Listed below are the longitudinal speed of sound, Young's modulus and density of 7 crystals of space group Cm. All values were calculated with SevenNet-0+D3(BJ) in SevenNet.

| crystal | longitudinal speed of sound (km/s) | Young's modulus (GPa) | density (g/cm³) |
|---|---|---|---|
| Mg2ZrTi3O10 | 7.8 | 158.19 | 3.8 |
| TaIn2SbO8 | 4.4 | 88.87 | 7.0 |
| AlGaS3 | 5.8 | 80.76 | 3.4 |
| ZnCd2HgTe4 | 2.9 | 24.49 | 6.3 |
| Mg2ZnCd2HgO6 | 4.7 | 68.17 | 6.1 |
| HgCdTe2 | 2.8 | 22.59 | 6.7 |
| In2Cd3GeO8 | 4.7 | 67.35 | 6.6 |

In general, the longitudinal speed of sound is lower for crystals whose density is higher. Compared with AlGaS3, Mg2ZrTi3O10 has the higher density (3.8 g/cm³ against 3.4 g/cm³), yet its longitudinal speed of sound is higher, at 7.8 km/s against 5.8 km/s. For the 4 crystals that contain cadmium, the mean density is 6.4 g/cm³, compared with 4.7 g/cm³ for the rest.